# Summary of electron affinity and minimum direct gap across films that contain fluorine

This table holds electron affinity and minimum direct gap of 8 films that contain fluorine, each computed with PBEsol+D3(BJ) using SIESTA.

```
crystal        crystal structure                     film  electron affinity (eV)  minimum direct gap (eV)
SrF2(111)               fluorite                   10.0 Å                     0.5                    6.986
RbLaF4(11-20)               R-3m                    6.2 Å                     0.7                    5.979
KSbF6(001)                 Fm-3m                    9.0 Å                     4.7                    4.850
LuOF(0001)                  R-3m                   12.4 Å                     1.8                    4.778
LaOF(0001)                  R-3m                   13.4 Å                     1.5                    4.113
LaAgF4(11-20)               R-3m                    4.1 Å                     3.0                    3.747
RbAgF2(001)                    –  11 Å, Ag at the surface                     4.5                    2.618
ZnHgF4(100)                 Cmmm                    7.0 Å                     6.0                    2.196
```

SrF2(111) has the largest minimum direct gap (6.986 eV), ZnHgF4(100) the smallest (2.196 eV). Where the electron affinity is larger, the minimum direct gap is smaller in most cases. KSbF6(001) and LaOF(0001) run against this: KSbF6(001) has the larger electron affinity (4.7 eV against 1.5 eV), yet its minimum direct gap is larger, 4.850 eV against 4.113 eV.